For 15 crystals of space group P3m1, the volume per atom and minimum direct gap were calculated with HSE06, using the unnamed code, and the results are collected in the following table. The column of mean atomic mass is obtained from the formula of each crystal rather than from the calculations.

| crystal | volume per atom (Å³) | minimum direct gap (eV) | mean atomic mass (u) |
|---|---|---|---|
| Ga6SbAs4P | 23.452 | 0.39 | 72.56 |
| Al2GaSbAs2 | 24.988 | 0.65 | 65.88 |
| AlIn3Sb4 | 33.565 | 0.70 | 107.31 |
| HgZnTe2 | 32.129 | 0.82 | 130.29 |
| AlIn3As4 | 27.032 | 0.82 | 83.89 |
| MgHgTe2 | 34.584 | 1.00 | 120.02 |
| Mg2CdHgTe4 | 34.585 | 1.32 | 109.00 |
| RbGaSbH | 26.670 | 1.35 | 69.49 |
| MgHgS2 | 24.317 | 1.73 | 72.25 |
| AlIn3P4 | 24.329 | 1.88 | 61.92 |
| Zn2BeTeSe2 | 22.869 | 2.32 | 70.89 |
| MgTiN2 | 10.779 | 3.02 | 25.05 |
| ScAgS2 | 21.013 | 3.07 | 54.24 |
| ZnS | 19.964 | 3.28 | 48.72 |
| HfZnN2 | 12.103 | 3.68 | 67.97 |

At the extremes of the table are Mg2CdHgTe4, whose volume per atom of 34.585 Å³ is the largest volume per atom listed, and MgTiN2, whose volume per atom of 10.779 Å³ is the smallest volume per atom. The volume per atom and the mean atomic mass rise together in most cases, though not in every pair of crystals. Al2GaSbAs2 departs from this trend. Its volume per atom is larger than that of Ga6SbAs4P (24.988 Å³ against 23.452 Å³), yet its mean atomic mass is lower (65.88 u against 72.56 u). In the series AlIn3P4 24.329 Å³, AlIn3As4 27.032 Å³, AlIn3Sb4 33.565 Å³, a single element is replaced by the next one down its group, and the volume per atom rises at each step. The 4 crystals that contain mercury have a mean volume per atom of 31.404 Å³, compared with 22.433 Å³ for the remainder. Whether all of these crystals can actually be made is not something calculations of this kind reveal, and several exist only on paper.